**Band gap, formation energy, mean nearest-neighbour distance and density in a set of crystals that contain magnesium**

The table below lists the band gap, formation energy, mean nearest-neighbour distance and density of 11 crystals that contain magnesium, as calculated with PBE in VASP.

| crystal | band gap (eV) | formation energy (eV/atom) | mean nearest-neighbour distance (Å) | density (g/cm³) |
|---|---|---|---|---|
| CaMg (R-3m) | 0.000 | 0.0560 | 3.4955 | 1.6 |
| LaMg2 (Immm) | 0.000 | -0.0694 | 3.2464 | 3.7 |
| MgSiSb2 (Pna2_1) | 0.732 | -0.0366 | 2.6568 | 4.0 |
| Mg2Zn5CdSe8 (R3m) | 0.962 | -0.8170 | 2.5109 | 4.6 |
| Mg2B (rutile) | 0.000 | 0.3773 | 2.3383 | 1.9 |
| CaMgSO (Pmmm) | 0.498 | -1.8314 | 2.3075 | 2.5 |
| Mg2ZnO3 (C2/c) | 2.457 | -2.2563 | 2.1193 | 4.6 |
| Mg3Cd4O7 (R3m) | 0.000 | -1.6508 | 2.0931 | 5.0 |
| MgSnN2 (R3m) | 0.000 | -0.2330 | 2.0654 | 4.9 |
| MgZn3CdO5 (Cm) | 0.744 | -1.5787 | 2.0164 | 5.2 |
| CaMgFe4O8 (R3m) | 0.000 | -1.6548 | 1.9727 | 4.3 |

As a rule, those crystals whose density is higher have a mean nearest-neighbour distance that is smaller. An exception is Mg3Cd4O7 compared with CaMgFe4O8. Its density is higher: 5.0 g/cm³ versus 4.3 g/cm³. Its mean nearest-neighbour distance is larger: 2.0931 Å versus 1.9727 Å. Similarly, whereas LaMg2 has a higher density than Mg2B (3.7 g/cm³ and 1.9 g/cm³ respectively), the mean nearest-neighbour distance of LaMg2 is larger than that of Mg2B, with values of 3.2464 Å and 2.3383 Å. At the upper end of the range of densities stands MgZn3CdO5 with 5.2 g/cm³, and at the lower end CaMg with 1.6 g/cm³.

The band gaps from PBE generally fall short of those found by measurement. With PBE, volumes typically come out slightly larger than measured, which makes the densities slightly too low.